# Calculated mean nearest-neighbour distance and work function of films that contain silicon

The table below lists the mean nearest-neighbour distance and work function of 12 films that contain silicon. All values were calculated with r2SCAN in the unnamed plane-wave code.

```
crystal,crystal structure,film,mean nearest-neighbour distance (Å),work function (eV)
LuRu2Si2(100),I4/mmm,6.2 Å,2.481,4.47
TaW2Si6(100),C2/m,11.9 Å,2.562,4.37
ZrNi2Si2(100),I4/mmm,11.2 Å,2.347,4.64
Pt2Si(10-10),P-62m,16.9 Å,2.409,5.14
ScNbSi2(010),Pmc2_1,5.2 Å,2.522,3.99
Si3Ge6SnPb2(10-10),P31m,6.2 Å,2.442,4.11
Pt2Si3(0001),P6_3/mmc,6.1 Å,2.405,4.23
Sc2AlSi2(100),P4/mbm,16.4 Å,2.549,3.55
Co2NiSi6(11-20),P-3m1,7.5 Å,2.288,5.09
CoNi2PtSi6Ge2(11-20),–,"8 Å, Pt at the surface",2.344,4.83
CoSi2(111),fluorite,15.3 Å,2.288,5.24
Hf3Si2(101),–,"8 Å, Hf at the surface",2.599,3.75
```

The work function ranges from 3.55 eV for Sc2AlSi2(100) to 5.24 eV for CoSi2(111). The mean nearest-neighbour distance mostly runs against the work function, so that a larger work function tends to come with a smaller mean nearest-neighbour distance. Pt2Si3(0001) and LuRu2Si2(100) are one counterexample. The work function of LuRu2Si2(100) (4.47 eV) is larger than that of Pt2Si3(0001) (4.23 eV), but the mean nearest-neighbour distance of LuRu2Si2(100) (2.481 Å) is larger than that of Pt2Si3(0001) (2.405 Å). If only the 3 crystals that contain cobalt are considered, the mean work function is 5.05 eV. The remaining crystals give a mean of 4.25 eV.